Computed distance to the site's neighbours and change in volume per atom for lead-doped crystals

Calculations with PET-MAD-S 1.6 in UPET 0.3.1 have now been completed for 11 lead-doped crystals, and the table presents the resulting distance to the site's neighbours and change in volume per atom.

| crystal | crystal structure | defect | mean distance to neighbours (Å) | change in volume (%) |
|---|---|---|---|---|
| Hf2Al3Cu | R-3m | Pb-doped, cell of 24 atoms | 2.734 | 2.7 |
| Sc3AlN4 | I4/mmm | Pb-doped, cell of 32 atoms | 2.355 | 3.8 |
| Al4GaSb4As | Cm | Pb-doped, cell of 30 atoms | 2.863 | 2.3 |
| Al3InSbP3 | Pmm2 | Pb-doped, cell of 32 atoms | 2.639 | 1.0 |
| TlPt5Si | P4/mmm | Pb-doped, +2.25% biaxial strain in the (001) plane, cell of 28 atoms | 2.917 | 0.3 |
| ZnAg2SnS4 | I-4 | Pb-doped, cell of 32 atoms | 2.534 | 0.9 |
| InAgO2 | R-3m | Pb-doped, cell of 28 atoms | 2.342 | 1.5 |
| InAlSb2 | R3m | Pb-doped, cell of 28 atoms | 2.965 | 2.2 |
| Zr3TiN4 | P4/mmm | Pb-doped, +0.75% biaxial strain in the (001) plane, cell of 32 atoms | 2.444 | 1.4 |
| Al5Mo | R-3c | Pb-doped, cell of 36 atoms | 2.878 | 2.5 |
| AlGa3Sb4 | Cm | Pb-doped, cell of 32 atoms | 2.898 | 2.1 |

A comparison of distance to the site's neighbours and change in volume per atom across the table reveals no clear trend. An almost identical distance to the site's neighbours, 2.917 Å for Pb-doped TlPt5Si and 2.898 Å for Pb-doped AlGa3Sb4, does not lead to a similar change in volume per atom. The values are 0.3 % and 2.1 %. Averaged over the 4 crystals that contain antimony, the distance to the site's neighbours is 2.841 Å. For the remaining crystals the mean is 2.601 Å.